For 8 crystals of the Cu3Au type, the formation energy, density of states near the Fermi level, density and lattice parameter a were calculated with TM using VASP 6.6.1, and the results are collected in the following table.

```
crystal  formation energy (eV/atom)  DOS within 0.2 eV of the Fermi level (states/eV per atom)  density (g/cm³)   a (Å)
TaIr3                       -0.6835                                                        0.3             21.4  3.8891
TaPt3                       -0.5228                                                        1.3             20.6  3.9559
TaRh3                       -0.6053                                                        0.5             14.1  3.8642
TaRu3                       -0.1787                                                        1.1             13.9  3.8718
HfPd3                       -0.8508                                                        0.2             13.3  3.9622
Pd3Ru                        0.2045                                                        1.5             12.1  3.8603
FePd3                       -0.0922                                                        0.8             11.0  3.8390
AlPd3                       -0.5829                                                        0.8             10.0  3.8579
```

On the whole, a higher formation energy goes with a higher density of states near the Fermi level in this table. FePd3 and TaPt3 run against this tendency: the formation energy of FePd3 is higher (-0.0922 eV/atom against -0.5228 eV/atom), yet its density of states near the Fermi level is lower (0.8 states/eV per atom against 1.3 states/eV per atom). With 1.5 states/eV per atom, Pd3Ru shows the highest density of states near the Fermi level of the set, whereas HfPd3, at 0.2 states/eV per atom, shows the lowest density of states near the Fermi level.